The table collects calculated minimum direct gap and mean nearest-neighbour distance for 11 single layers. The method was r2SCAN, and the unnamed program.

```
crystal,minimum direct gap (eV),mean nearest-neighbour distance (Å)
VBiBr2N2,0.760,2.20
IrBr3,2.144,2.50
Bi2TeSeS,1.647,2.90
InCl3,4.614,2.54
InSbTe2Se,1.034,2.90
Sn3SeS5,1.525,2.59
InClO,3.632,2.27
MgZnBr4,4.290,2.64
HfTeS,0.885,2.66
SnSe2,1.456,2.72
Sc6Te4Se4S,1.397,2.74
```

The mean nearest-neighbour distance of MgZnBr4 (2.64 Å) is close to that of HfTeS (2.66 Å). Their minimum direct gap, however, differs clearly: 4.290 eV against 0.885 eV. In this table, mean nearest-neighbour distance and minimum direct gap show no clear relation to each other.